Below are calculated values of mean nearest-neighbour distances for 9 crystals of two elements. The calculations used r2SCAN in VASP 6.6.1. Mean atomic masses are taken from the formulas.

```
crystal          mean atomic mass (u)  mean nearest-neighbour distance (Å)
MgH2 (fluorite)                     9                                2.041
Ge2Sn3 (Cm)                       100                                2.633
SiBi7 (Pm-3m)                     186                                3.191
Y2O3 (Pnma)                        45                                2.266
TiNb (P-6m2)                       70                                2.885
KAu (CsCl type)                   118                                3.402
Na9Ga4 (Cmcm)                      37                                2.884
CoAs2 (P2_1/c)                     70                                2.325
Nb5Ge3 (I4/mcm)                    85                                2.628
```

A higher mean atomic mass usually goes with a larger mean nearest-neighbour distance here. This is a tendency, not a strict rule. CoAs2 has a higher mean atomic mass than Na9Ga4, at 70 u against 37 u. Yet its mean nearest-neighbour distance is smaller, at 2.325 Å against 2.884 Å. The mean nearest-neighbour distance ranges from 2.041 Å for MgH2 to 3.402 Å for KAu.